### Band gaps of crystals of space group Cm

For 10 crystals of space group Cm, the table gives the band gaps as calculated with LAK using VASP 6.6.1. Relaxation of the crystal structures was done first, with PBE. The column of mean atomic mass is taken from the formula of each crystal.

```
crystal,band gap (eV),mean atomic mass (u)
HfTi3O8,3.3,38
Al2Ga3InN6,2.4,38
Sc3GaInN5,1.7,39
Ge2Sn2Te3Se,0.4,106
Ge2BiSbTeSe4,0.2,102
Ga3In3Sb5P,0.2,99
Ga5SbAsPN2,0.0,60
MnFeAs2O6,0.0,36
HfTaSi8C10,0.0,35
Ge13Sn3,0.0,81
```

In this table, the band gap and the mean atomic mass show no clear relation.